### Films with (110) faces compared by surface energy and work function

The table below lists the surface energy and work function of 13 films with (110) faces, all calculated with PBEsol in GPAW 26.7.0.

| crystal | crystal structure | film | surface energy (J/m²) | work function (eV) |
|---|---|---|---|---|
| TiMoN(110) | Imma | 5.9 Å | 2.880 | 3.51 |
| Si2GeC(110) | I-42d | 7.0 Å | 1.590 | 4.64 |
| CuTe(110) | rock salt | 5.7 Å | 0.718 | 4.72 |
| ZrHfNbN3(110) | I4mm | 4.5 Å | 1.562 | 2.95 |
| BeNi(110) | CsCl type | 7.3 Å | 2.607 | 5.21 |
| MnPtSb(110) | half-Heusler | 4.3 Å | 1.226 | 4.49 |
| Fe3Ni(110) | Fm-3m | 6.0 Å | 2.515 | 4.92 |
| AlInCu(110) | Fmmm | 4.4 Å | 1.044 | 4.32 |
| WMo6(110) | C2/m | 8.6 Å | 3.391 | 4.43 |
| TiAl(110) | Pmmm | 4.7 Å | 1.550 | 4.18 |
| CoAuSb4(110) | P2/m | 12.7 Å | 0.673 | 4.68 |
| TaMo(110) | CsCl type | 18.1 Å | 2.969 | 4.70 |
| Co2NiGe(110) | Heusler | 5.9 Å | 1.990 | 4.92 |

- Of the crystals listed, WMo6(110) has the highest surface energy (3.391 J/m²) and CoAuSb4(110) the lowest (0.673 J/m²).
- Across the table, the surface energy does not follow the work function in any clear way.
- If we separate out the 3 crystals that contain molybdenum, their mean surface energy comes to 3.080 J/m², compared with 1.548 J/m² for the rest.